Each row of the table is one of 15 crystals that contain silicon. The columns give minimum optical phonon frequency, transverse speed of sound and band gap, calculated with PBEsol and the program VASP.

\begin{tabular}{lrrr}
\hline
crystal & min. optical phonon at Γ (cm⁻¹) & transverse speed of sound (km/s) & band gap (eV) \\
\hline
Mg4TiSiO8 (F-43m) & 185.43 & 5.13 & 4.7 \\
SnSiO4 (P2\_12\_12) & 169.88 & 4.45 & 2.5 \\
TiSi3C4 (Amm2) & 184.67 & 5.78 & 1.4 \\
Si2As2O (Cmc2\_1) & 68.58 & 2.83 & 1.0 \\
Si2PbN4 (P2\_1/m) & 16.37 & 2.85 & 0.9 \\
Li2HgSiTe3S (Cm) & 32.88 & 1.54 & 0.7 \\
Ni7Si4 (P-6m2) & 66.01 & 3.17 & 0.0 \\
MgSiAs2 (P3m1) & 42.15 & 1.76 & 0.0 \\
Ag2HgSiTe4 (I-42m) & 23.21 & 1.51 & 0.0 \\
CoSi (C2/m) & 204.68 & 4.06 & 0.0 \\
Co3PdSi3Ge (R3) & 131.90 & 3.29 & 0.0 \\
HfSiTe (P4/nmm) & 69.29 & 2.26 & 0.0 \\
NbW2Si6 (C222) & 148.73 & 4.38 & 0.0 \\
CaSi2 (P4\_332) & 60.80 & 2.91 & 0.0 \\
Co3PdSi4 (R3) & 142.73 & 3.60 & 0.0 \\
\hline
\end{tabular}

For TiSi3C4 the transverse speed of sound is 5.78 km/s, the highest value in the table. For Ag2HgSiTe4 it is 1.51 km/s, the lowest value. Next we compare the minimum optical phonon frequency with the transverse speed of sound. Crystals with a higher minimum optical phonon frequency mostly have a higher transverse speed of sound as well. An exception to the trend: MgSiAs2 has a higher minimum optical phonon frequency than Si2PbN4 (42.15 cm⁻¹ against 16.37 cm⁻¹), but a lower transverse speed of sound (1.76 km/s against 2.85 km/s). Split the table into two groups. The 3 crystals that contain tellurium have a mean transverse speed of sound of 1.77 km/s. The others have a mean of 3.68 km/s. We note that PBEsol usually underestimates band gaps compared with measurement. Calculations of this kind do not tell us whether all of these crystals can be made. Some of them exist only on paper.